10 crystals of space group P6_3mc were calculated with revPBE in GPAW 26.7.0. The table gives their band gaps. The crystal structures had been relaxed with PBEsol before these calculations. The column of mean atomic mass was taken from the formulas, not computed.

```
crystal,mean atomic mass (u),band gap (eV)
Ga2InSb3,103.26,0.00
TaC,96.48,0.00
Ga2InAs3,79.84,0.00
Ga3As2P,65.00,0.91
TaSiC2,58.26,0.00
Ga2InN3,49.38,0.65
CdCu2O3,47.92,0.00
Al3As2P,43.63,1.69
Mg2CdO3,34.84,1.23
TiSiC2,24.99,1.02
```

Crystals with a larger band gap mostly have a lower mean atomic mass. Counterexample: Ga3As2P, band gap 0.91 eV, mean atomic mass 65.00 u, against CdCu2O3, band gap 0.00 eV, mean atomic mass 47.92 u. The band gap is larger for Ga3As2P, the mean atomic mass higher. Al3As2P and TiSiC2 also go against the tendency. The band gap of Al3As2P is larger, 1.69 eV compared with 1.02 eV, while the mean atomic mass of Al3As2P is higher, 43.63 u compared with 24.99 u for TiSiC2.